Band gaps across crystals that contain oxygen

Here are band gaps for 12 crystals that contain oxygen. None of these are measured. They were calculated with r2SCAN in VASP. The atomic positions and cells were first relaxed with PBEsol. Mean atomic mass comes from the formula alone. No calculation is needed.

| crystal | structure | band gap (eV) | mean atomic mass (u) |
|---|---|---|---|
| CaZrCuO4 | I4mm | 0.000 | 37.0 |
| NbV2WO8 | Imm2 | 0.000 | 42.2 |
| HfV3O8 | C2/m | 0.000 | 38.3 |
| HfTi2VO8 | P2/m | 0.348 | 37.8 |
| La2ZnSiO6 | P4/mmm | 1.079 | 46.7 |
| InCo3O6 | R3 | 1.134 | 38.8 |
| ZrTiSn2O6 | Pmm2 | 1.777 | 47.3 |
| Zr3GeO8 | Pmm2 | 2.613 | 39.5 |
| Hf2TiSiO8 | Pm | 3.469 | 46.7 |
| ScInO3 | R32 | 3.533 | 41.6 |
| GdNbO4 | I4_1/amd | 4.448 | 52.4 |
| Si3GeO8 | Pmmm | 4.735 | 23.7 |

Knowing the mean atomic mass of a crystal here does not help to guess its band gap. The mean band gap is 0.116 eV for the 3 crystals that contain vanadium, and 2.532 eV for the others.